The band gap and formation energy of crystals of space group Amm2

Listed below are 8 crystals of space group Amm2 together with their band gap and formation energy, as calculated with PW91 using GPAW.

| crystal | band gap (eV) | formation energy (eV/atom) |
|---|---|---|
| In4As3P | 0.000 | -0.2523 |
| HfTiGe2O6 | 2.572 | -2.3110 |
| Zn3CdSe4 | 0.949 | -0.6511 |
| HfTiPb2O6 | 2.805 | -2.4397 |
| GaIn3BiAs3 | 0.000 | -0.1352 |
| Al3InAs3P | 1.357 | -0.4731 |
| AlIn3As3P | 0.196 | -0.3174 |
| HfTiSn2O6 | 2.098 | -2.4012 |

The table shows a tendency for the formation energy to be lower in crystals whose band gap is larger. One counterexample is HfTiGe2O6, whose band gap of 2.572 eV is larger than that of HfTiSn2O6 (2.098 eV). Its formation energy of -2.3110 eV/atom is nevertheless higher than the -2.4012 eV/atom found for HfTiSn2O6. Splitting the table by whether the crystals contain oxygen gives a mean formation energy of -2.3840 eV/atom for those 3 and -0.3658 eV/atom for the rest.

These calculations leave open whether every crystal listed can be made, and several exist only on paper.